The maximum atomic spin moment and band gap given here for 10 crystals that contain oxygen are computed values. They come from HSE06 calculations carried out with the unnamed code. Before these calculations, all structures had been relaxed with r2SCAN. The column for mean atomic mass needs no calculation. The formula of each crystal determines it.

<table>
<tr><th>crystal</th><th>structure</th><th>max. spin moment of an atom (μB)</th><th>band gap (eV)</th><th>mean atomic mass (u)</th></tr>
<tr><td>HfTi2TaO8</td><td>Pm</td><td>0.46</td><td>0.00</td><td>49</td></tr>
<tr><td>HfTi2NbO8</td><td>Cmmm</td><td>0.33</td><td>0.00</td><td>41</td></tr>
<tr><td>Sr2FeRuO6</td><td>Fm-3m</td><td>4.00</td><td>1.48</td><td>43</td></tr>
<tr><td>Na2CoSnO4</td><td>C2/m</td><td>2.63</td><td>2.99</td><td>36</td></tr>
<tr><td>Be3CoO4</td><td>I-42m</td><td>2.43</td><td>4.20</td><td>19</td></tr>
<tr><td>TiRuO4</td><td>Cmmm</td><td>1.21</td><td>0.00</td><td>35</td></tr>
<tr><td>V3MoO8</td><td>C2/m</td><td>1.37</td><td>0.00</td><td>31</td></tr>
<tr><td>NbFeO4</td><td>P2/c</td><td>4.02</td><td>3.26</td><td>35</td></tr>
<tr><td>TiTa2CrO8</td><td>Imm2</td><td>2.49</td><td>1.69</td><td>49</td></tr>
<tr><td>HfTiMo2O8</td><td>P2/m</td><td>1.07</td><td>0.00</td><td>46</td></tr>
</table>

The maximum atomic spin moment of NbFeO4 is the largest in this set, at 4.02 μB. At the other end, HfTi2NbO8 has a maximum atomic spin moment of 0.33 μB. Crystals with a larger maximum atomic spin moment tend to have a larger band gap. The trend is not strict. Sr2FeRuO6 and Be3CoO4 run against this trend. Sr2FeRuO6 has the larger maximum atomic spin moment (4.00 μB against 2.43 μB). Yet its band gap is smaller, at 1.48 eV against 4.20 eV. Averaged over the 3 crystals that contain hafnium, the maximum atomic spin moment is 0.62 μB. Averaged over the rest, it is 2.59 μB. Sr2FeRuO6 and NbFeO4 have nearly the same maximum atomic spin moment, at 4.00 μB and 4.02 μB. Their band gaps differ clearly, at 1.48 eV and 3.26 eV.